The table below lists the formation energy and band gap of 14 crystals that contain scandium, as calculated with PBE in Quantum ESPRESSO.

```
crystal         structure  formation energy (eV/atom)  band gap (eV)
YSc2AlGa2N6          Pmm2                      −0.990            1.1
CaLaScO4             I4mm                      −3.228            3.5
Sc2TaNbO8              C2                      −3.088            3.3
YSc3Al2N6            Pmm2                      −1.483            0.5
YScAl2N4             Pmm2                      −1.322            0.9
ScP             rock salt                      −1.523            0.0
Sc6InN7              C2/m                      −1.595            0.6
La3ScIn2            P-3m1                      −0.331            0.0
MgScAu6             P-3m1                      −0.490            0.0
ScNb              WC type                       0.196            0.0
Y2ScAlO6               Cm                      −3.270            3.8
ScInAsN              P3m1                      −0.569            0.2
ScInSn       half-Heusler                       0.037            0.0
Sc4Ga3PN8              Pm                      −0.896            0.0
```

In general, a higher formation energy goes together with a smaller band gap. Not every pair follows this pattern. For ScInAsN the formation energy is −0.569 eV/atom and for ScP it is −1.523 eV/atom, so ScInAsN has the higher formation energy, yet the band gap of ScInAsN, 0.2 eV, is larger than the 0.0 eV of ScP. Averaged over the 3 crystals that contain oxygen, the band gap is 3.5 eV. For the remaining crystals the mean is 0.3 eV.